# Computed change in volume per atom and distance to the site's neighbours across point defects in crystals that contain iron

This table holds calculated change in volume per atom and distance to the site's neighbours for 10 point defects in crystals that contain iron. The method was EAM, and the program was LAMMPS 22 Jul 2025.

| crystal | crystal structure | defect | change in volume (%) | mean distance to neighbours (Å) |
|---|---|---|---|---|
| TiFe2 | P6_3/mmc | 12.5% Mo | 3.57 | 2.503 |
| FeNi2Pt | Cmmm | 12.5% Pd | 3.03 | 2.599 |
| Fe2CoNi2 | I4/mmm | Ag-doped, cell of 25 atoms | 2.92 | 2.603 |
| Fe3Co4 | I4mm | 12.5% Pd | 2.18 | 2.511 |
| Fe3Co2Ni7 | Pmmm | 7.14% Au | 2.14 | 2.561 |
| Fe3CoNi8 | Pmmm | 6.25% Au | 2.14 | 2.561 |
| Fe3Ni4 | R3m | 8.33% Mo | 1.11 | 2.549 |
| Fe | bcc | Ta-doped, cell of 32 atoms | 0.36 | 2.522 |
| FeCo | C2/m | 8.33% Ni | 0.11 | 2.459 |
| Fe3CoNi2 | P3m1 | 16.7% Pt | −0.54 | 2.640 |

Plotted against the change in volume per atom, the distance to the site's neighbours shows no clear pattern. Split the table by whether the crystals contain nickel. The 6 that do have a mean distance to the site's neighbours of 2.586 Å. The others have 2.499 Å. Top of the range in distance to the site's neighbours: Fe3CoNi2 with 16.7% Pt, 2.640 Å. Bottom: FeCo with 8.33% Ni, 2.459 Å.